Crystals that contain arsenic: estimated Vickers hardness, mean nearest-neighbour distance, elastic constant C12 and elastic constant C33

MACE calculations at the MACE-MPA-0 level gave the estimated Vickers hardness, mean nearest-neighbour distance, elastic constant C12 and elastic constant C33 of 7 crystals that contain arsenic shown in the table.

| crystal | estimated Vickers hardness (GPa) | mean nearest-neighbour distance (Å) | C12 (GPa) | C33 (GPa) |
|---|---|---|---|---|
| GaBAsP | 7.2 | 2.1124 | 56.8 | 204 |
| GaAlAs2 | 5.2 | 2.4781 | 53.4 | 137 |
| Al5SbAs4 | 4.8 | 2.4886 | 52.2 | 133 |
| In3B2As3P2 | 3.5 | 2.3048 | 47.8 | 146 |
| Al4Sb2AsP | 4.3 | 2.5054 | 44.6 | 121 |
| In4As3P | 3.4 | 2.6415 | 41.5 | 100 |
| Ga2In5As7 | 3.3 | 2.6007 | 37.4 | 98 |

Of all crystals in the table, GaBAsP has the highest estimated Vickers hardness, at 7.2 GPa. Ga2In5As7 has the lowest, at 3.3 GPa. Crystals with a higher estimated Vickers hardness mostly also have a higher elastic constant C12. The trend is broken by Al4Sb2AsP and In3B2As3P2. With 4.3 GPa, Al4Sb2AsP has a higher estimated Vickers hardness than In3B2As3P2 with 3.5 GPa, but the elastic constant C12 of Al4Sb2AsP (44.6 GPa) is lower than that of In3B2As3P2 (47.8 GPa). The 3 crystals that contain indium have a mean estimated Vickers hardness of 3.4 GPa. For the others, the mean is 5.4 GPa.